Point defects in crystals that contain sulfur: defect formation energy, maximum gap near the Fermi level and maximum shift of a host atom

We report here the defect formation energy, maximum gap near the Fermi level and maximum shift of a host atom of 16 point defects in crystals that contain sulfur, as calculated at the r2SCAN+D4 level in the unnamed plane-wave code.

```
crystal      crystal structure                                                                             defect  defect formation energy (eV)  max. gap near the Fermi level (eV)  max. shift of a host atom (Å)
Cd5SeS4                    R3m                                                   S interstitial, cell of 31 atoms                         1.371                                 0.9                           1.43
Ga3In2P3S3                Pmm2                                                   S interstitial, cell of 34 atoms                         0.624                                 1.8                           1.37
Zn3Cd2SeS4                 R3m                                                  Se interstitial, cell of 41 atoms                         1.988                                 1.4                           1.23
Zn4Cd2Te3S3                 Cm                                         Te vacancy (site 1 of 3), cell of 35 atoms                         2.865                                 1.5                           1.20
Cu2AgAsS4                I-42m                                                   H interstitial, cell of 41 atoms                         0.920                                 0.5                           0.83
CdSbS2Br                  C2/m                                                       Sb vacancy, cell of 29 atoms                         3.674                                 1.5                           0.81
ZnCd5Se3S3                P3m1                                         Se vacancy (site 2 of 3), cell of 47 atoms                         2.923                                 1.3                           0.79
Zn7Te4S3                  Imm2                                          S vacancy (site 1 of 2), cell of 27 atoms                         4.031                                 1.1                           0.77
MgCdS2                    P3m1                                                   O interstitial, cell of 37 atoms                        -0.629                                 2.5                           0.67
Zn4SeS3                  P-43m                                                        S vacancy, cell of 31 atoms                         4.362                                 2.2                           0.32
KBiS2                     R-3m                                                  Cu interstitial, cell of 29 atoms                         2.026                                 1.6                           0.24
Al2S3                     R-3c                                                   H interstitial, cell of 41 atoms                         2.471                                 2.4                           0.17
Zn3HgS4                     Pm  Zn vacancy (site 3 of 3), +2% biaxial strain in the (010) plane, cell of 31 atoms                         4.312                                 1.6                           0.17
MgCd5S6                   P3m1                                         Cd vacancy (site 3 of 5), cell of 47 atoms                         4.641                                 1.7                           0.10
Cd2SeS                   I-42d                                                  He interstitial, cell of 41 atoms                         0.442                                 1.3                           0.09
In4TeSe2S                 P3m1                                   Se-on-S antisite (site 1 of 2), cell of 48 atoms                         0.086                                 0.6                           0.06
```

No clear relationship between the maximum gap near the Fermi level and the defect formation energy is apparent in this table. Values of the maximum gap near the Fermi level range from 0.5 eV for the H interstitial in Cu2AgAsS4 to 2.5 eV for the O interstitial in MgCdS2. Separating the table into the 3 crystals that contain tellurium and the others gives mean maximum gaps near the Fermi level of 1.1 eV and 1.6 eV respectively. In each case the defect carries no charge, and the energy is referenced to exchange of atoms with the pure elements.